The values in the following table are formation energy and bulk modulus for 12 crystals of space group Pm that contain sulfur, all computed with MACE-MPA-0+D3(BJ) in MACE.

```
crystal,formation energy (eV/atom),bulk modulus (GPa)
Ba2SeSO6,-2.293,50.60
Th2Se3S3,-1.498,29.42
Ba2C2S2IN2Cl,-1.169,30.50
HfSn3Se3S5,-0.758,36.73
Zn5HgS6,-0.746,74.04
Al3GaIn4Se4S4,-0.629,30.15
AlGa3In4Se4S4,-0.612,28.17
Zn2CdHgSe2S2,-0.561,58.74
Zn2CdHgSe3S,-0.521,54.69
In4Te3S,-0.327,17.33
Bi4Te3Se2S,-0.323,30.56
Bi2Sb6Te6Se5S,-0.254,36.43
```

Of all entries, Bi2Sb6Te6Se5S shows the highest formation energy (-0.254 eV/atom) and Ba2SeSO6 the lowest (-2.293 eV/atom). Bulk modulus and formation energy do not appear to be connected in any clear way here. The bulk modulus hardly separates Ba2C2S2IN2Cl (30.50 GPa) from Bi4Te3Se2S (30.56 GPa), while the formation energy does: -1.169 eV/atom compared with -0.323 eV/atom.